**Point defects in crystals that contain tantalum compared by distance to the site's neighbours and change in volume per atom**

Here 13 point defects in crystals that contain tantalum are set side by side by their distance to the site's neighbours and change in volume per atom. Every value was computed with r2SCAN+D3(BJ) using the unnamed plane-wave code.

```json
[
  {"crystal": "MgTa2O6", "crystal structure": "Pmn2_1", "defect": "P-doped, cell of 36 atoms", "mean distance to neighbours (Å)": 2.451, "change in volume (%)": 2.133},
  {"crystal": "TaS2", "crystal structure": "P6_3/mmc", "defect": "Te-doped, cell of 24 atoms", "mean distance to neighbours (Å)": 2.796, "change in volume (%)": 3.090},
  {"crystal": "TaMoSe2S2", "crystal structure": "P-6m2", "defect": "As-doped, cell of 24 atoms", "mean distance to neighbours (Å)": 2.574, "change in volume (%)": 0.728},
  {"crystal": "Ta4SiC3", "crystal structure": "P6_3/mmc", "defect": "25% As", "mean distance to neighbours (Å)": 2.636, "change in volume (%)": 0.347},
  {"crystal": "TaW3Te2S6", "crystal structure": "P3m1", "defect": "As-doped, cell of 36 atoms", "mean distance to neighbours (Å)": 2.763, "change in volume (%)": -1.252},
  {"crystal": "TaSe2", "crystal structure": "R3m", "defect": "As-doped, cell of 24 atoms", "mean distance to neighbours (Å)": 2.560, "change in volume (%)": -0.339},
  {"crystal": "Ta2O5", "crystal structure": "Pmmn", "defect": "10% Ge", "mean distance to neighbours (Å)": 2.625, "change in volume (%)": 10.217},
  {"crystal": "TaWSe2S2", "crystal structure": "P3m1", "defect": "12.5% As", "mean distance to neighbours (Å)": 2.601, "change in volume (%)": -0.199},
  {"crystal": "HfTaTeSe3", "crystal structure": "Pm", "defect": "S-doped, cell of 24 atoms", "mean distance to neighbours (Å)": 2.494, "change in volume (%)": -0.584},
  {"crystal": "K3TaO8", "crystal structure": "I-42m", "defect": "Nb-doped, cell of 48 atoms", "mean distance to neighbours (Å)": 2.028, "change in volume (%)": -0.024},
  {"crystal": "BaSrTa2O6", "crystal structure": "P4/mmm", "defect": "F-doped, cell of 40 atoms", "mean distance to neighbours (Å)": 2.133, "change in volume (%)": 0.601},
  {"crystal": "Ta3B4", "crystal structure": "Immm", "defect": "F-doped, cell of 35 atoms", "mean distance to neighbours (Å)": 2.152, "change in volume (%)": 1.376},
  {"crystal": "TaNb3Se4S4", "crystal structure": "P3m1", "defect": "25% N", "mean distance to neighbours (Å)": 2.094, "change in volume (%)": -4.847}
]
```

At one end of the range stands Te-doped TaS2, whose distance to the site's neighbours of 2.796 Å is the largest here. At the other end is Nb-doped K3TaO8, with 2.028 Å. Knowing the change in volume per atom of a crystal here says little about its distance to the site's neighbours, as the two do not follow each other in any clear way.